Below are the density, volume per atom and Fermi velocity of 15 crystals of space group C2/m. They were calculated, not measured. The method was PBE, and the program was Quantum ESPRESSO. Mean atomic masses come from the formulas alone. No calculation was needed for them.

```
crystal  mean atomic mass (u)  density (g/cm³)  volume per atom (Å³)  mean Fermi velocity (×10⁵ m/s)
Se                         79              5.7                 23.15                            5.68
Ag                        108             10.1                 17.77                           13.91
Al3Ag                      47              4.6                 16.94                           11.20
InAuS2                     94              7.5                 20.94                            5.10
NiCu2Pt                    95             12.5                 12.65                            4.61
AlAg                       67              6.6                 16.96                            9.29
CoIr2Ru                   136             16.7                 13.50                            4.16
HgPd2Pt                   152             15.2                 16.67                            3.06
GaAuS2                     83              7.5                 18.42                            5.47
NiPd                       83             10.3                 13.26                            2.29
V2H                        34              5.9                  9.65                            3.35
PtIr                      194             21.4                 15.03                            3.86
CuAgO2                     51              6.5                 13.02                            1.94
InSb                      118              7.1                 27.69                           10.24
CuRu                       82             10.5                 13.04                            3.25
```

The highest Fermi velocity in the table belongs to Ag, with 13.91 ×10⁵ m/s. The lowest belongs to CuAgO2, with 1.94 ×10⁵ m/s. The Fermi velocity and the volume per atom tend to rise together. This holds for most, though not necessarily all, entries. NiCu2Pt and HgPd2Pt go against this tendency. NiCu2Pt has the higher Fermi velocity, 4.61 ×10⁵ m/s against 3.06 ×10⁵ m/s. Yet its volume per atom is smaller, 12.65 Å³ against 16.67 Å³. Al3Ag and InAuS2 likewise contradict the tendency. Of the two, Al3Ag has the higher Fermi velocity (11.20 ×10⁵ m/s versus 5.10 ×10⁵ m/s). The volume per atom of Al3Ag (16.94 Å³) is still smaller than that of InAuS2 (20.94 Å³). The 4 crystals that contain silver have a mean Fermi velocity of 9.08 ×10⁵ m/s. The others have a mean of 4.64 ×10⁵ m/s.